# Computed Debye temperature, elastic constant C33 and mean nearest-neighbour distance for a set of crystals of space group P-6m2

Using GPAW with LDA, I calculated the Debye temperature, elastic constant C33 and mean nearest-neighbour distance of 11 crystals of space group P-6m2, and these are the values. The mean atomic mass requires no calculation beyond the formula itself.

| crystal | elastic Debye temperature (K) | mean atomic mass (u) | C33 (GPa) | mean nearest-neighbour distance (Å) |
|---|---|---|---|---|
| Ba2AgAuBi2 | 181.01 | 166 | 51.46 | 3.0639 |
| BaNaAs | 192.46 | 78 | 62.44 | 3.0119 |
| BaAgAs | 246.28 | 107 | 85.92 | 2.8666 |
| BaLiAs | 262.42 | 73 | 85.99 | 2.8438 |
| BaPdAs | 228.48 | 106 | 97.01 | 2.7817 |
| SrLiAs | 319.26 | 56 | 97.35 | 2.7484 |
| Y4As2S3 | 310.10 | 67 | 140.23 | 2.6907 |
| Y4AsPS3 | 324.63 | 62 | 143.05 | 2.6819 |
| CaLiAs | 372.02 | 41 | 108.74 | 2.6570 |
| Al3Rh | 341.10 | 46 | 243.79 | 2.5888 |
| NaNbSeS | 395.91 | 57 | 138.16 | 2.5854 |

At the top of the range in Debye temperature is NaNbSeS with 395.91 K, at the bottom Ba2AgAuBi2 with 181.01 K. In general, where the Debye temperature is higher, the mean nearest-neighbour distance tends to be smaller.

Compared with BaPdAs, BaAgAs has a higher Debye temperature (246.28 K against 228.48 K) and still a mean nearest-neighbour distance that is larger (2.8666 Å against 2.7817 Å). Along CaLiAs 372.02 K, SrLiAs 319.26 K, BaLiAs 262.42 K, one element goes down a group of the periodic table and the Debye temperature goes down throughout.